### Crystals that contain fluorine and their calculated formation energy and volume per atom

For 9 crystals that contain fluorine, the formation energy and volume per atom were obtained from PBE+U calculations carried out in VASP, and the results are compiled below.

\begin{tabular}{lrr}
\hline
crystal & formation energy (eV/atom) & volume per atom (Å³) \\
\hline
Mn3Al4O6F6 (I-43m) & -2.67 & 15.64 \\
Ti2MnCuF11 (C2/m) & -3.22 & 13.29 \\
Cs2VOF5 (Cmcm) & -3.01 & 21.64 \\
Li2VCoF7 (Imma) & -2.90 & 12.27 \\
VMnF5 (C2/c) & -3.12 & 13.99 \\
Cs2ZrNi3F12 (R-3m) & -3.02 & 17.07 \\
VAg3F8 (Cmcm) & -2.08 & 15.98 \\
NaFe2F6 (P4\_2/mnm) & -2.70 & 12.95 \\
TlFeNiF6 (C2/c) & -2.45 & 15.83 \\
\hline
\end{tabular}

Among the crystals listed, Cs2VOF5 exhibits the largest volume per atom, at 21.64 Å³, while Li2VCoF7 exhibits the smallest, at 12.27 Å³. Within this table, the volume per atom shows no systematic dependence on the formation energy. Although the formation energies of Cs2VOF5 and Cs2ZrNi3F12 are almost equal, at -3.01 eV/atom and -3.02 eV/atom, their volumes per atom differ markedly, at 21.64 Å³ and 17.07 Å³.